The following table holds calculated values. It gives the lattice parameter a and minimum optical phonon frequency for 12 crystals of space group P6_222. The calculations used PET-OMat-S in UPET.

```
crystal	a (Å)	min. optical phonon at Γ (cm⁻¹)
MoC2	4.09	-528.22
CO2	4.29	-245.01
YAl2P	5.77	-149.65
GeO2	5.42	-148.04
SnO2	6.03	-134.49
TaAl2	5.01	-76.64
SiO2	5.10	13.39
Al2Sn	5.31	18.59
TaAs2	4.95	52.82
TaGe2	5.02	83.57
TaSi2	4.81	106.11
WSi2	4.62	137.71
```

- The minimum optical phonon frequency ranges from -528.22 cm⁻¹ for MoC2 to 137.71 cm⁻¹ for WSi2.
- In this table, the minimum optical phonon frequency and the lattice parameter a show no clear relation.
- Of the crystals in the table, 3 contain silicon. For these, the minimum optical phonon frequency averages 85.74 cm⁻¹. For the rest, it averages -125.23 cm⁻¹.

Read the negative values in this table as imaginary frequencies. A structure with an imaginary frequency is not stable in the form given here.